Calculated elastic constant C44 and Young's modulus of crystals of two elements

Each of the 10 crystals of two elements in this table comes with its elastic constant C44 and Young's modulus, as calculated with PET-MAD-S 1.6 in UPET.

| crystal | structure | C44 (GPa) | Young's modulus (GPa) |
|---|---|---|---|
| V4C | Pm-3m | 9.2 | 49 |
| LuSe | rock salt | 13.2 | 88 |
| Li3Hg | Fm-3m | 19.1 | 20 |
| AlSb | wurtzite | 21.4 | 69 |
| Ca2Bi | I4/mmm | 22.9 | 59 |
| TaNb2 | cubic Laves | 34.0 | 110 |
| Mg2Ge | antifluorite | 44.2 | 107 |
| SiO2 | P4_12_12 | 71.5 | 69 |
| AlCu3 | Cu3Au type | 109.1 | 161 |
| TaRu11 | R32 | 118.9 | 339 |

No crystal in the table exceeds the Young's modulus of TaRu11, at 339 GPa, and none falls below that of Li3Hg, at 20 GPa. The elastic constant C44 generally follows the Young's modulus. Crystals with a higher Young's modulus mostly show a higher elastic constant C44, even if not all of them do. Compare LuSe with Ca2Bi. LuSe has a higher Young's modulus, 88 GPa against 59 GPa, and still its elastic constant C44, at 13.2 GPa, is lower than that of Ca2Bi, at 22.9 GPa. A further case involves TaNb2 and SiO2: although TaNb2 has the higher Young's modulus, 110 GPa to the 69 GPa of SiO2, the elastic constant C44 of TaNb2 is lower, 34.0 GPa against 71.5 GPa.